Using SevenNet with SevenNet-l3i5, I calculated the formation energy and mean nearest-neighbour distance of 13 crystals that contain arsenic, and these are the values.

```
crystal        structure  formation energy (eV/atom)  mean nearest-neighbour distance (Å)
BaAsP             P6/mmm                       -0.64                                2.895
In3Sb2As          C222_1                       -0.15                                2.765
In4SbAs2P            R3m                       -0.18                                2.670
GaIn5SbAs4P           Cm                       -0.22                                2.609
Ga3Sb2As           I-4m2                       -0.19                                2.592
Al5InSb2As4         C222                       -0.33                                2.556
Al3SbAs2            C222                       -0.36                                2.544
Al2Ga2InAs5           Cm                       -0.38                                2.505
Al2In2As3P          Amm2                       -0.38                                2.500
NiAs         zinc blende                       -0.02                                2.298
GaBSbAs              R3m                        0.10                                2.238
Al2InAsN2           P3m1                       -0.33                                2.067
InAsF6               R-3                       -2.14                                1.936
```

The mean nearest-neighbour distance and the formation energy do not appear to be related in any clear way here. Of all entries, GaBSbAs shows the highest formation energy, at 0.10 eV/atom, while the lowest formation energy belongs to InAsF6, at -2.14 eV/atom.